### A table of effective hole mass, band gap and lattice parameter a for crystals of space group Pmc2_1

This table brings together 7 crystals of space group Pmc2_1 and their effective hole mass, band gap and lattice parameter a. The numbers come from r2SCAN+D3(BJ) calculations run in VASP. The mean atomic mass is fixed by the formula, so it is not a calculated result like the rest.

| crystal | hole mass (mₑ) | band gap (eV) | a (Å) | mean atomic mass (u) |
|---|---|---|---|---|
| Bi2SeSCl2 | 2.04 | 2.15 | 3.9968 | 99.98 |
| B2PN | 0.30 | 1.19 | 2.8747 | 16.65 |
| Sb4Se3S3 | 0.83 | 1.14 | 3.9072 | 82.01 |
| W2Se3S | 0.78 | 1.08 | 3.2660 | 106.11 |
| Al2PN | 0.44 | 1.01 | 3.4541 | 24.74 |
| W2TeS3 | 0.83 | 0.99 | 3.2568 | 98.58 |
| SbAs3Se6 | 0.62 | 0.61 | 3.7758 | 82.04 |

Looking down the effective hole mass column, the largest value belongs to Bi2SeSCl2 (2.04 mₑ) and the smallest to B2PN (0.30 mₑ). If you sort the crystals by effective hole mass, the mean atomic mass generally climbs along with it, if not at every single step.

Not every crystal fits, though. Sb4Se3S3 has a larger effective hole mass than W2Se3S (0.83 mₑ against 0.78 mₑ), yet a lower mean atomic mass (82.01 u against 106.11 u). On average, the effective hole mass is 1.12 mₑ for the 4 crystals that contain sulfur and 0.45 mₑ for the rest.